### Crystals that contain oxygen: band gap and maximum atomic spin moment

We calculated the band gap and maximum atomic spin moment of 9 crystals that contain oxygen with HSE03 in VASP, and the results are listed below. Before these calculations, all structures were relaxed with PBEsol.

| crystal | structure | band gap (eV) | max. spin moment of an atom (μB) |
|---|---|---|---|
| TaRuPb2O6 | Pmm2 | 0.00 | 0.77 |
| Ba2TaRuO6 | P4/mmm | 0.00 | 0.82 |
| VWO5 | Amm2 | 0.00 | 0.93 |
| CsVMo2O8 | P-3m1 | 0.00 | 1.70 |
| Cd2Re2O7 | Fd-3m | 0.00 | 1.75 |
| MgCoO2 | Pmn2_1 | 2.49 | 2.66 |
| SrMnO3 | P6_3/mmc | 2.26 | 2.90 |
| SrMnO3 | C222_1 | 2.57 | 2.91 |
| LaFeSb2O6 | R3 | 2.30 | 4.18 |

On the whole, crystals with a larger maximum atomic spin moment also have a larger band gap, though not every pair follows this. Not every crystal fits, though. SrMnO3 (P6_3/mmc) has a larger maximum atomic spin moment than MgCoO2 (2.90 μB against 2.66 μB), yet a smaller band gap (2.26 eV against 2.49 eV). Of all the crystals in the table, LaFeSb2O6 has the largest maximum atomic spin moment at 4.18 μB, while TaRuPb2O6 has the smallest maximum atomic spin moment at 0.77 μB.